For 11 crystals that contain barium, the band gaps were calculated with revPBE. The calculations were done in SIESTA 5.4.2. The table shows the results. The structures used here come from an earlier relaxation with PBEsol. The mean atomic mass follows from the formula alone. No calculation was needed for it.

```
crystal	structure	band gap (eV)	mean atomic mass (u)
BaSr2Hg3	P-3m1	0.00	152.39
BaPd2As2	I4/mmm	0.00	100.00
BaHf2PbO6	P4/mmm	3.51	79.75
Ba2TaBiO6	P4/mmm	0.00	76.06
BaSrHf2O6	P4/mmm	3.71	67.79
BaCaHf2O6	P4/mmm	3.68	63.04
BaSrZr2O6	P4/mmm	3.24	50.34
Ba2MnFeO6	P4/mmm	0.00	48.14
BaTi2SnO6	P4/mmm	1.44	44.78
BaSrTi2O6	Fm-3m	1.83	41.67
BaSrTi2O6	P4/mmm	1.83	41.67
```

In the series BaSrTi2O6 (P4/mmm) 1.83 eV, BaSrZr2O6 3.24 eV, BaSrHf2O6 3.71 eV, one element is replaced by the next one down its group. Each step increases the band gap. There is no obvious pattern linking the mean atomic mass to the band gap in these data. The mean band gap differs between two groups. It is 3.63 eV for the 3 crystals that contain hafnium. It is 1.04 eV for the others.